# Results for crystals that contain nitrogen: density of states near the Fermi level and degree of spin polarisation near the Fermi level

For 9 crystals that contain nitrogen, the table lists density of states near the Fermi level and degree of spin polarisation near the Fermi level. These are calculated values, obtained with PBE in SIESTA. The crystal structures themselves come from an earlier relaxation with PBEsol. The mean atomic mass follows from the formula alone and needs no calculation of this kind.

| crystal | structure | mean atomic mass (u) | DOS within 0.2 eV of the Fermi level (states/eV per atom) | degree of spin polarisation (%) |
|---|---|---|---|---|
| TiVCN | P3m1 | 31 | 0.76 | 17.24 |
| VFe2N3 | P3m1 | 34 | 0.66 | 29.01 |
| ZrCrN2 | P-3m1 | 43 | 0.34 | 46.71 |
| GaFe2N | P2_1 | 49 | 0.57 | 58.26 |
| LaVBN | P4/nmm | 54 | 0.69 | 38.23 |
| Hf2Cr3N5 | I4/mmm | 58 | 0.42 | 33.92 |
| Mn6In2CN | P4/mmm | 59 | 0.81 | 21.16 |
| CrWCN | I-4m2 | 65 | 0.61 | 20.84 |
| Ta2CrN3 | P-6 | 76 | 0.35 | 71.27 |

Broadly, the higher the degree of spin polarisation near the Fermi level, the lower the density of states near the Fermi level, though the rule is not strict. LaVBN has a higher degree of spin polarisation near the Fermi level than CrWCN (38.23 % against 20.84 %), but its density of states near the Fermi level, 0.69 states/eV per atom, is higher than that of CrWCN, 0.61 states/eV per atom. The 3 crystals that contain carbon have a mean degree of spin polarisation near the Fermi level of 19.75 %, compared with 46.23 % for the rest.

The calculations don't establish that all of these crystals can be made. Some are purely hypothetical.